The table covers 15 crystals that contain sodium. Each row gives Young's modulus and mean nearest-neighbour distance as calculated with PBE, using GPAW 26.7.0.

| crystal | structure | Young's modulus (GPa) | mean nearest-neighbour distance (Å) |
|---|---|---|---|
| Na2NiF6 | Fm-3m | 33 | 2.0053 |
| NaTaO3 | P4/mbm | 262 | 2.1064 |
| Na2TaNbO6 | P4/mmm | 271 | 2.1465 |
| K2NaYF6 | Fm-3m | 45 | 2.3686 |
| RbNa3F4 | Cmmm | 29 | 2.4307 |
| NaAgS | Pnma | 25 | 2.5808 |
| Na2LiGa3Se3S3 | P31m | 54 | 2.6112 |
| KNaHI | P4mm | 10 | 2.6513 |
| Na2Li4CdCl8 | I4/mmm | 31 | 2.6731 |
| NaLiS | half-Heusler | 34 | 2.6889 |
| NaNbSe2 | P6_3/mmc | 98 | 2.7126 |
| NaCdAu2Ge2 | Imm2 | 42 | 2.7483 |
| Na2BrF | P4/mmm | 37 | 2.7552 |
| Na2Se | antifluorite | 37 | 2.9639 |
| NaGa2Cd | Heusler | 18 | 3.0224 |

The Young's modulus ranges from 10 GPa for KNaHI up to 271 GPa for Na2TaNbO6. The mean nearest-neighbour distance tells you little about the Young's modulus here. The two show no clear link in this table.